Computed values for point defects in crystals that contain silicon: substitution energy, maximum gap near the Fermi level and change in volume per atom

The substitution energy, maximum gap near the Fermi level and change in volume per atom of 14 point defects in crystals that contain silicon are shown below. They were computed with the unnamed plane-wave code at the r2SCAN level.

| crystal | crystal structure | defect | substitution energy (eV) | max. gap near the Fermi level (eV) | change in volume (%) |
|---|---|---|---|---|---|
| ZnCu2SiTe4 | I-42m | S-doped, cell of 32 atoms | -0.52 | 0.5 | -2.27 |
| MgCu2SiSe4 | Pmn2_1 | S-doped, cell of 32 atoms | -0.41 | 1.4 | -1.04 |
| InCuSiSe4 | I-4 | Ga-doped, cell of 35 atoms | 0.20 | 1.4 | 0.22 |
| GaCuSiO4 | Cc | Pb-doped, cell of 42 atoms | 0.40 | 0.8 | 4.05 |
| Ba2SiTe4 | P2_1/m | Sr-doped, cell of 28 atoms | 0.56 | 1.5 | -0.92 |
| MgCu2SiS4 | Pmn2_1 | Ge-doped, cell of 32 atoms | 1.00 | 1.8 | 0.88 |
| Ag2HgSiSe2S2 | C2 | As-doped, cell of 32 atoms | 1.26 | 0.4 | -0.31 |
| Si3GeSn2N8 | Pm | Sb-doped, cell of 28 atoms | 1.74 | 1.1 | 0.09 |
| Si5SnC6 | P3m1 | P-doped, cell of 48 atoms | 2.23 | 0.4 | 2.35 |
| CdAg2SiS4 | Pmn2_1 | Sb-doped, cell of 32 atoms | 2.65 | 0.7 | 2.81 |
| SiC | zinc blende | Fe-doped, cell of 54 atoms | 3.73 | 0.7 | 0.12 |
| SiO2 | P3_221 | Be-doped, cell of 27 atoms | 6.59 | 5.2 | 2.44 |
| Si3GeO8 | C2 | Sb-doped, cell of 48 atoms | 6.85 | 2.3 | 2.92 |
| YScSi2O7 | C2 | Bi-doped, cell of 33 atoms | 8.34 | 2.9 | 4.43 |

The substitution energy of Bi-doped YScSi2O7 is 8.34 eV. This is the highest value in the table. The substitution energy of S-doped ZnCu2SiTe4 is the lowest, at -0.52 eV. The table shows a tendency. The larger the change in volume per atom, the higher the substitution energy, in most cases.

The tendency does not hold for Pb-doped GaCuSiO4 and Fe-doped SiC. The change in volume per atom of Pb-doped GaCuSiO4 is larger: 4.05 % against 0.12 %. But its substitution energy is lower: 0.40 eV against 3.73 eV. The mean substitution energy is 5.54 eV for the 4 crystals that contain oxygen. It is 1.24 eV for the rest. All defects here are neutral, and their energies refer to atoms exchanged with the pure elements.